The following table contains calculated minimum direct gaps for 9 crystals of two elements. The calculations used PBEsol as implemented in Elk 10.4.9. The crystal structures were relaxed beforehand with LDA, a different method from the one used for these values. Unlike the other columns, the mean atomic mass is obtained directly from the formula and not from the calculations.

```
crystal             minimum direct gap (eV)  mean atomic mass (u)
CdTe (zinc blende)                    0.755                   120
ZnTe (zinc blende)                    1.407                    96
MgTe (zinc blende)                    2.493                    76
AlSb (wurtzite)                       1.007                    74
AgCl (rock salt)                      3.228                    72
InN (rock salt)                       1.088                    64
SiGe (zinc blende)                    1.864                    50
SiGe (R-3m)                           0.928                    50
SiC (R-3m)                            1.697                    20
```

Of the crystals listed, AgCl has the largest minimum direct gap (3.228 eV) and CdTe the smallest (0.755 eV). Among the crystals listed, the minimum direct gap gives no clear indication of the mean atomic mass.